**Computed surface energy and work function, films with (11-20) faces**

Given: the surface energy and work function of 11 films with (11-20) faces, as calculated with PBEsol in CP2K.

| crystal | crystal structure | film | surface energy (J/m²) | work function (eV) |
|---|---|---|---|---|
| LiCdSn(11-20) | P6_3/mmc | 9.6 Å | 0.42 | 4.12 |
| V2C(11-20) | CdI2 type | 4.3 Å | 3.70 | 3.99 |
| IrRuSi4(11-20) | R-3m | 3.8 Å | 1.57 | 4.90 |
| HfTiN2(11-20) | P-6m2 | 9.1 Å | 2.99 | 3.83 |
| CoCuSi4(11-20) | R-3m | 5.8 Å | 1.47 | 5.07 |
| CoNiSi4(11-20) | R-3m | 7.5 Å | 1.78 | 5.10 |
| Nb4C3(11-20) | R-3m | 6.2 Å | 3.46 | 3.75 |
| MnSb(11-20) | NiAs type | 8.0 Å | 1.05 | 4.44 |
| Al2TeC(11-20) | R3m | 16.3 Å | 0.22 | 4.40 |
| Li5In4(11-20) | P-3m1 | 7.1 Å | 0.70 | 3.97 |
| MoC(11-20) | WC type | 5.8 Å | 3.83 | 4.43 |

Here the surface energy does not follow the work function in any clear pattern. The highest surface energy belongs to MoC(11-20), at 3.83 J/m², and the lowest surface energy to Al2TeC(11-20), at 0.22 J/m².